**Results for crystals of space group P4/mmm: formation energy and lattice parameter a**

We report the formation energy and lattice parameter a of 11 crystals of space group P4/mmm. All values were computed with HSE06 in the unnamed code.

```
crystal    formation energy (eV/atom)  a (Å)
CeSnO4                         -2.408  3.704
Ti2AlAuO6                      -1.893  3.802
Al2SbAs                        -0.060  3.879
AlInIr6                        -0.169  3.882
SrSc2TiO6                      -2.572  3.918
SrSc2HfO6                      -2.959  3.925
SrSc2ZrO6                      -2.981  3.928
AlInPt6                        -0.679  3.943
AlInAu6                        -0.162  4.127
Pb2SeS                         -0.577  4.296
BaTi2PbS6                      -1.329  4.775
```

The table gives no clear link between the formation energy and the lattice parameter a. The series SrSc2TiO6 3.918 Å, SrSc2ZrO6 3.928 Å, SrSc2HfO6 3.925 Å replaces one element by its heavier group neighbours. The lattice parameter a rises at some steps and falls at others. The 5 crystals that contain oxygen have a mean lattice parameter a of 3.855 Å. The remaining crystals average 4.150 Å.